# A table of electron affinity, surface energy and band gap for films with (110) faces that contain sulfur

Here we look at 14 films with (110) faces that contain sulfur. Their electron affinity, surface energy and band gap, given in the table, come from calculations with PBE carried out in GPAW.

```
crystal         crystal structure    film  electron affinity (eV)  surface energy (J/m²)  band gap (eV)
Li2S(110)            antifluorite   8.1 Å                   1.798                    0.5            3.6
Mg2SO(110)                 P4/mmm   4.9 Å                   2.929                    0.2            3.0
PbS(110)                rock salt   8.5 Å                   3.266                    0.2            1.4
NaS2(110)                   I-42d   6.9 Å                   3.373                    0.2            2.0
Pb2TeS(110)                P4/mmm  12.6 Å                   3.875                    0.1            0.7
CdS(110)              zinc blende   6.2 Å                   4.155                    0.4            1.7
BeS(110)              zinc blende   5.2 Å                   4.290                    0.7            2.2
AgPS3(110)                   C2/m  22.6 Å                   4.292                    0.0            1.4
AgGaS2(110)                 I-42d   8.2 Å                   4.378                    0.3            1.6
HfReTe2S2(110)               Imm2   5.3 Å                   4.649                    0.4            0.4
SnS2(110)                   Fd-3m   7.9 Å                   4.876                    0.4            0.9
HfPtSe2S2(110)               Imm2  10.6 Å                   5.351                    0.4            0.3
HfSnS4(110)                  Imma   7.8 Å                   5.367                    0.4            0.8
Sn2TeS3(110)                 Imm2  10.9 Å                   5.372                    0.2            0.2
```

Broadly speaking, the crystals with a larger band gap are those with a smaller electron affinity, though the link is a tendency rather than a rule. BeS(110) and PbS(110) go against this tendency. BeS(110) has the larger band gap (2.2 eV against 1.4 eV), yet its electron affinity is larger: 4.290 eV against 3.266 eV. Taking the 3 crystals that contain tellurium as one group, we find a mean band gap of 0.4 eV, and for all other crystals 1.7 eV.